Crystals that contain gallium: mean nearest-neighbour distances

Using MACE with MACE-MPA-0, we calculated the mean nearest-neighbour distances for 11 crystals that contain gallium. The table shows what came out. Unlike the other columns, the mean atomic mass is not calculated here but taken from the formula.

```
crystal      structure  mean nearest-neighbour distance (Å)  mean atomic mass (u)
Al3GaO6            R-3                                1.880                    25
Sc3GaO6             R3                                2.028                    30
V3Mn3Ga2N2       P-4m2                                2.107                    49
AlGaAsP           P3m1                                2.406                    51
Al2GaNi4Ge      P4/mmm                                2.514                    54
Ga2AsN              Cm                                2.141                    57
GaAlAs2         Pmc2_1                                2.479                    62
Mn3Ga2InNi6      P-3m1                                2.493                    64
Ga2Cu2Te3S          C2                                2.440                    85
Al2Ga3Sb5          R3m                                2.684                    87
AlGaPbTe4         I222                                2.782                   116
```

The mean nearest-neighbour distance spans from 1.880 Å for Al3GaO6 to 2.782 Å for AlGaPbTe4. Crystals with a higher mean atomic mass mostly have a larger mean nearest-neighbour distance as well. The tendency does not hold everywhere. Compare Ga2Cu2Te3S and Al2GaNi4Ge: the mean atomic mass is 85 u for Ga2Cu2Te3S and 54 u for Al2GaNi4Ge, while the mean nearest-neighbour distance is 2.440 Å for Ga2Cu2Te3S and 2.514 Å for Al2GaNi4Ge, so the mean nearest-neighbour distance of Ga2Cu2Te3S is smaller.